Let us work through a set of 9 films that contain copper. Their mean nearest-neighbour distance and surface energy were calculated with LAMMPS at the EAM level and are listed below.

\begin{tabular}{lrrrr}
\hline
crystal & crystal structure & film & mean nearest-neighbour distance (Å) & surface energy (J/m²) \\
\hline
Al4Cu(001) & Immm & 7.0 Å & 2.664 & 1.02 \\
Al2CuAg2(001) & Immm & 6.8 Å & 2.691 & 1.25 \\
Al2Cu(010) & Cmmm & 11.6 Å & 2.609 & 1.30 \\
Cu3Au(111) & Cu3Au type & 10.9 Å & 2.588 & 1.32 \\
AlCu4(10-11) & R-3m & 9.0 Å & 2.513 & 1.35 \\
FeCu3(110) & P4/mmm & 7.2 Å & 2.523 & 1.55 \\
TiNiCu(110) & I4mm & 6.6 Å & 2.531 & 1.61 \\
Co2Ni3Cu2(11-20) & R3m & 5.0 Å & 2.466 & 2.01 \\
Ni2Cu(100) & I4/mmm & 4.9 Å & 2.482 & 3.02 \\
\hline
\end{tabular}

As a rule, a larger mean nearest-neighbour distance tends to come with a lower surface energy in this table, though not in every case. An exception appears with TiNiCu(110) and AlCu4(10-11). Although TiNiCu(110) has the larger mean nearest-neighbour distance (2.531 Å against 2.513 Å), its surface energy of 1.61 J/m² is higher than the 1.35 J/m² of AlCu4(10-11). Reading down the mean nearest-neighbour distance column, Al2CuAg2(001) has the largest value at 2.691 Å, and Co2Ni3Cu2(11-20) has the smallest at 2.466 Å.